Calculations with PET-OMat-S in UPET 0.3.1 gave the mean nearest-neighbour distances of 13 crystals that contain phosphorus, which the table reports. The calculations do not determine the mean atomic mass, which the formula gives.

| crystal | mean atomic mass (u) | mean nearest-neighbour distance (Å) |
|---|---|---|
| B2PN (P-3m1) | 16.65 | 1.93 |
| B4SbP3 (I-42m) | 32.24 | 2.01 |
| Ge3P2N2 (P2_1/m) | 43.98 | 2.01 |
| B3SbP2 (I-4m2) | 36.02 | 2.04 |
| Ga4PN3 (P-43m) | 43.99 | 2.06 |
| Ga4As2PN (R3m) | 59.21 | 2.27 |
| Al3As2P (C222) | 43.63 | 2.43 |
| Hf4P4C (I4/mmm) | 94.43 | 2.44 |
| Al2InAs2P (Cm) | 58.27 | 2.46 |
| AlGa3Sb2P2 (Pmm2) | 67.70 | 2.49 |
| WMoAsP (Pmm2) | 96.42 | 2.49 |
| AlIn3As2P2 (Cm) | 72.90 | 2.51 |
| Li6SbPTe8 (Amm2) | 75.95 | 2.75 |

The mean atomic mass and the mean nearest-neighbour distance tend to rise together: where the mean atomic mass is higher, the mean nearest-neighbour distance is mostly larger as well. The tendency does not hold for Hf4P4C compared with AlGa3Sb2P2. Although the mean atomic mass of Hf4P4C is higher, at 94.43 u against 67.70 u, its mean nearest-neighbour distance of 2.44 Å is smaller than the 2.49 Å of AlGa3Sb2P2. The mean nearest-neighbour distance is largest for Li6SbPTe8, at 2.75 Å, and smallest for B2PN, at 1.93 Å.